The following table gives calculated formation energy, volume per atom and maximum atomic spin moment for 12 crystals that contain manganese. The calculations used PBE+U and were carried out with VASP. Unlike the other columns, the mean atomic mass is obtained from the formula alone.

| crystal | formation energy (eV/atom) | volume per atom (Å³) | mean atomic mass (u) | max. spin moment of an atom (μB) |
|---|---|---|---|---|
| La2MnSbO7 (Imma) | -2.917 | 13.8 | 52 | 4.0 |
| Li2MnNiF7 (Imma) | -2.740 | 11.9 | 24 | 3.9 |
| Ta2Mn2CuO8 (P-1) | -2.580 | 12.7 | 51 | 4.6 |
| MnInTl4F9 (Pmc2_1) | -2.413 | 18.5 | 77 | 4.7 |
| SrMnGa4O8 (Imm2) | -2.360 | 13.4 | 39 | 4.7 |
| Li2MnCrO4 (C2/c) | -2.282 | 9.3 | 23 | 3.8 |
| RbMnSbO4 (Pnma) | -1.903 | 20.7 | 47 | 4.6 |
| Na2Mn3O4 (C2/c) | -1.809 | 13.8 | 31 | 4.5 |
| Na8MnO6 (P6_3cm) | -1.609 | 14.9 | 22 | 3.0 |
| MnFeCuO4 (Cmcm) | -1.453 | 11.1 | 34 | 4.2 |
| Eu3MnAg5 (R-3) | -0.112 | 25.4 | 117 | 6.8 |
| EuMn6Ga2Sn4 (P6/mmm) | -0.069 | 17.5 | 84 | 6.7 |

Across the table, the maximum atomic spin moment mostly rises with the mean atomic mass, though not in every case. The tendency does not hold for La2MnSbO7 and SrMnGa4O8. Although the mean atomic mass of La2MnSbO7 is higher (52 u compared with 39 u), its maximum atomic spin moment, 4.0 μB, is smaller than that of SrMnGa4O8, 4.7 μB. Separating the 8 crystals that contain oxygen from the others gives mean values of the maximum atomic spin moment of 4.2 μB and 5.5 μB, respectively.